For this table I ran Quantum ESPRESSO with vdW-DF3-opt2 on 10 point defects in crystals that contain aluminium and took their distance to the site's neighbours and change in volume per atom from the output.

| crystal | crystal structure | defect | mean distance to neighbours (Å) | change in volume (%) |
|---|---|---|---|---|
| YAlO3 | Pnma | 8.33% P | 2.29 | 8.83 |
| AlAgSiO4 | I-4 | Ge-doped, cell of 35 atoms | 1.79 | 1.69 |
| AlCuSe2 | I-42d | 10% Ag | 2.60 | 1.27 |
| Nb4Al3 | P6/mmm | Hf-doped, cell of 28 atoms | 3.07 | 0.73 |
| AlCuO2 | P6_3/mmc | H-doped, cell of 32 atoms | 1.95 | 0.39 |
| Ti4AlN3 | P6_3/mmc | 4.17% C | 2.12 | 0.10 |
| Al2Pt | antifluorite | Ir-doped, cell of 24 atoms | 2.53 | -0.26 |
| AlInP2 | I-42d | Ge-doped, cell of 32 atoms | 2.47 | -0.79 |
| AlAgO2 | P6_3/mmc | Cu-doped, cell of 32 atoms | 1.96 | -1.27 |
| Al5Mo | P6_322 | 25% Mn | 2.74 | -1.57 |

The distance to the site's neighbours ranges from 1.79 Å for Ge-doped AlAgSiO4 up to 3.07 Å for Hf-doped Nb4Al3. In this table, change in volume per atom does not follow distance to the site's neighbours in any consistent direction. The 4 crystals that contain oxygen have a mean distance to the site's neighbours of 2.00 Å. For the others it is 2.59 Å.